Here we collect 12 crystals that contain zinc together with their elastic constant C11, longitudinal speed of sound, bulk modulus and effective hole mass. Every value was calculated with PBEsol, using GPAW.

| crystal | C11 (GPa) | longitudinal speed of sound (km/s) | bulk modulus (GPa) | hole mass (mₑ) |
|---|---|---|---|---|
| Zn3HgSe2S2 (P3m1) | 99.02 | 4.2 | 66.1 | 0.2 |
| ZnS (zinc blende) | 107.16 | 5.5 | 79.1 | 0.4 |
| ZnBeS2 (P6_3mc) | 142.67 | 6.5 | 85.8 | 0.5 |
| MgZn2SeS2 (P3m1) | 107.22 | 5.1 | 65.9 | 0.3 |
| ZnCdTe2 (R3m) | 72.49 | 3.5 | 45.6 | 0.2 |
| ZnGeN2 (R-3m) | 459.47 | 7.1 | 221.5 | 0.6 |
| MgZnHgTe3 (P3m1) | 65.07 | 3.3 | 42.0 | 0.1 |
| ZnSiN2 (R3m) | 336.94 | 8.0 | 186.7 | 0.6 |
| ZnSiO3 (R-3c) | 252.17 | 6.4 | 126.6 | 1.7 |
| MgHfZnSnO6 (R3) | 304.38 | 6.4 | 176.3 | 2.5 |
| ZnSe (zinc blende) | 89.40 | 4.4 | 65.4 | 0.2 |
| ZnHgS2 (P3m1) | 90.34 | 3.9 | 66.5 | 0.2 |

As a rule of thumb, a higher elastic constant C11 goes with a higher bulk modulus in this table, with some exceptions. MgZn2SeS2 and ZnHgS2 go against this. Although MgZn2SeS2 has the higher elastic constant C11 of the two (107.22 GPa and 90.34 GPa), its bulk modulus of 65.9 GPa is lower than the 66.5 GPa of ZnHgS2. The bulk modulus ranges from 42.0 GPa for MgZnHgTe3 up to 221.5 GPa for ZnGeN2.

Some of these crystals exist only on paper, and calculations like these do not show which of them can be made.